Calculated maximum atomic spin moment and band gap on the k-point mesh of crystals that contain iron

For 18 crystals that contain iron, we calculated the maximum atomic spin moment and band gap on the k-point mesh with PBE+U, using VASP, and collect the results in the following table. A gap below 0.1 eV counts as zero.

| crystal | max. spin moment of an atom (μB) | gap on the k-point mesh (eV) |
|---|---|---|
| MnFe4O8 (C2/m) | 4.54 | 0.00 |
| CsTiFeF6 (Imma) | 3.79 | 0.00 |
| Tl2FeNiO4 (C2/c) | 3.71 | 0.21 |
| VCrFeO6 (P4_2nm) | 4.27 | 0.23 |
| V4FeCuO12 (C2) | 4.31 | 0.45 |
| TiFeAgO4 (Imma) | 4.25 | 0.96 |
| MnZnFe4O8 (F-43m) | 4.47 | 1.57 |
| LiFeNi2O4 (P-42_1m) | 2.98 | 1.59 |
| Cs5FeCo2O6 (I-42d) | 4.08 | 1.92 |
| Cs2MnFeF8 (P2_1/c) | 4.41 | 2.00 |
| ScVFe2O6 (Cmc2_1) | 3.73 | 2.08 |
| ZnFeS3O8 (C2) | 3.76 | 2.46 |
| LiVFeO4 (Cmcm) | 3.74 | 2.62 |
| K2GaFeF7 (Imma) | 3.79 | 3.07 |
| FeNi2P2O8 (P2_1/c) | 3.76 | 3.44 |
| YFeF6 (P4_2/m) | 4.45 | 3.68 |
| LiFeF4 (P2_1/c) | 4.42 | 3.97 |
| LiYFeF6 (Cc) | 3.79 | 4.20 |

MnZnFe4O8 and LiFeNi2O4 have nearly the same band gap on the k-point mesh (1.57 eV and 1.59 eV), but their maximum atomic spin moment differs clearly: 4.47 μB for MnZnFe4O8 and 2.98 μB for LiFeNi2O4. Knowing the band gap on the k-point mesh of a crystal in this set tells one little about its maximum atomic spin moment. If the table is split into the 4 crystals that contain lithium and the others, the mean band gap on the k-point mesh is 3.10 eV for the first group and 1.58 eV for the second.